**Elastic constant C44, elastic constant C12 and minimum optical phonon frequency of crystals that contain silicon**

Each row is one of 9 crystals that contain silicon, and the columns give its elastic constant C44, elastic constant C12 and minimum optical phonon frequency as calculated with SevenNet-l3i5 using SevenNet.

| crystal | structure | C44 (GPa) | C12 (GPa) | min. optical phonon at Γ (cm⁻¹) |
|---|---|---|---|---|
| PdRu2Si3 | P4mm | 68 | 199 | 51.70 |
| Pd3IrSi4 | P4mm | 47 | 195 | 61.35 |
| La2MgSiO6 | R-3 | 49 | 192 | 29.62 |
| Ni3Pt2MoSi6 | P4mm | 67 | 191 | 56.73 |
| HfSiO4 | F-43m | 29 | 97 | 39.34 |
| La4FeRu3Si4 | I-42m | 21 | 49 | 55.78 |
| Cd3SiO | Pm-3m | 2 | 42 | −79.91 |
| Cu4SiSnO8 | F-43m | 40 | 243 | −89.13 |
| CoPd3Si4 | P4mm | 44 | 149 | 68.23 |

Crystals with a higher elastic constant C44 mostly have a higher elastic constant C12 as well. An exception is Ni3Pt2MoSi6: its elastic constant C44 is higher than that of Cu4SiSnO8 (67 GPa against 40 GPa), yet its elastic constant C12 is lower (191 GPa against 243 GPa). Among these crystals, Cd3SiO has the lowest elastic constant C12 (42 GPa) and Cu4SiSnO8 the highest (243 GPa).

Read any negative frequency in the table as an imaginary frequency. It tells you the structure is not stable in this form.